This exercise uses 8 crystals of space group I-4m2 that contain nitrogen. Their band gap, density and volume per atom come from calculations with PBEsol in ABINIT 10.8.3. The mean atomic mass needs no calculation of the crystal. The formula is enough.

```
crystal    band gap (eV)  density (g/cm³)  mean atomic mass (u)  volume per atom (Å³)
In3As2N            0.000              6.1                  84.7                  23.2
Ga3As2N            0.000              5.6                  62.2                  18.3
Al2InAsN2          0.000              4.8                  45.3                  15.6
Sc2InN3            1.881              4.7                  41.1                  14.6
Al3As2N            0.239              3.8                  40.8                  17.7
Sc3Ga5N8           2.120              5.0                  37.2                  12.4
Al2InN3            1.736              4.9                  35.1                  12.0
B3PN2              1.139              3.3                  15.2                   7.6
```

There is a trend. A larger volume per atom tends to go with a smaller band gap. Not every pair follows the trend. Take Sc2InN3 and B3PN2, with a volume per atom of 14.6 Å³ and 7.6 Å³. The band gap values are 1.881 eV and 1.139 eV. So the band gap of Sc2InN3 is larger, against the trend. Take the 4 crystals that contain arsenic. Their band gap is 0.060 eV on average. The remaining crystals average 1.719 eV.